For 8 crystals of space group I-42d, the band gaps given here were calculated with LDA (VWN), using FLEUR. The structural parameters on which these values rest were obtained in an earlier relaxation with PBEsol. While the other quantities are calculated, the mean atomic mass is fixed by the chemical formula.

\begin{tabular}{lrr}
\hline
crystal & band gap (eV) & mean atomic mass (u) \\
\hline
CdGeAs2 & 0.000 & 84 \\
InAlN2 & 1.412 & 42 \\
ScInN2 & 1.869 & 47 \\
Ge2SiN4 & 2.609 & 33 \\
MgSiN2 & 3.376 & 20 \\
BeSnAs2 & 0.578 & 69 \\
ZnGeP2 & 1.051 & 50 \\
InBN2 & 1.903 & 38 \\
\hline
\end{tabular}

At the upper end of the band gap values stands MgSiN2, with 3.376 eV. At the lower end stands CdGeAs2, with 0.000 eV. The mean atomic mass and the band gap tend to move in opposite directions: where the mean atomic mass is higher, the band gap is mostly smaller. One departure from this pattern concerns ScInN2 and InAlN2. The mean atomic mass of ScInN2 is higher (47 u against 42 u), while its band gap is larger (1.869 eV against 1.412 eV). For the subset of 5 crystals that contain nitrogen, the average band gap amounts to 2.234 eV, whereas the other crystals give an average of 0.543 eV.

It is generally the case that LDA (VWN) gives band gaps smaller than those measured.